The electron affinity, band gap and surface energy of 19 films that contain bromine follow, all computed in GPAW 26.7.0 with PBE.

```
crystal             crystal structure    film  electron affinity (eV)  band gap (eV)  surface energy (J/m²)
WSBr(001)                       F-43m   5.0 Å                   4.151           0.25                   0.27
CrCuAsBr(11-20)                   R3m   5.6 Å                   3.661           0.29                   0.28
Ag2IBr(100)                    P4/nmm   6.4 Å                   4.815           0.51                   0.11
TiBrCl(100)                    P4/nmm  11.5 Å                   3.879           0.55                   0.10
NaAg4Br5(100)                    C2/m  12.0 Å                   5.275           0.79                   0.14
Cd2AsBr(11-20)                   P3m1   9.0 Å                   4.298           0.85                   0.12
AgBr(001)                   rock salt  11.7 Å                   4.609           0.93                   0.11
RbAuBr3(010)                     C2/m  14.9 Å                   5.464           0.94                   0.09
CsKPtBr3Cl3(11-20)                R3m  15.0 Å                   4.994           1.65                   0.07
Mg2PBr(11-20)                     R3m   4.2 Å                   3.500           1.82                   0.31
LiAg3Br4(010)                    C2/m   8.2 Å                   3.978           2.02                   0.01
CsPbBr3(100)                   I4/mcm  12.5 Å                   3.627           2.28                   0.11
TlBr(001)                   rock salt   6.8 Å                   2.489           3.01                   0.05
CsTlBrCl(110)                    P4mm  13.7 Å                   1.871           3.29                   0.06
K2IBr(110)                     P4/mmm  11.9 Å                   1.952           3.29                   0.12
SrCaBr4(11-20)                   R-3m   7.8 Å                   2.196           3.46                   0.20
RbKIBr(110)                    P4/mmm  10.6 Å                   1.736           4.01                   0.09
KBrO3(11-20)                      R3m   9.1 Å                   2.302           4.25                   0.12
K2BrCl(110)                    P4/mmm   6.6 Å                   1.527           4.60                   0.10
```

As a rule, where the electron affinity is larger, the band gap is smaller. Not every pair follows the rule. The electron affinity of CsKPtBr3Cl3(11-20) is larger than that of CrCuAsBr(11-20), 4.994 eV against 3.661 eV, yet its band gap, 1.65 eV, is larger than that of CrCuAsBr(11-20), 0.29 eV. The 5 crystals that contain potassium have a mean band gap of 3.56 eV, the rest 1.50 eV. Compare CrCuAsBr(11-20) and CsPbBr3(100). Their electron affinities nearly match at 3.661 eV and 3.627 eV, while their band gaps stand clearly apart at 0.29 eV and 2.28 eV. At the top in band gap stands K2BrCl(110) with 4.60 eV, at the bottom WSBr(001) with 0.25 eV.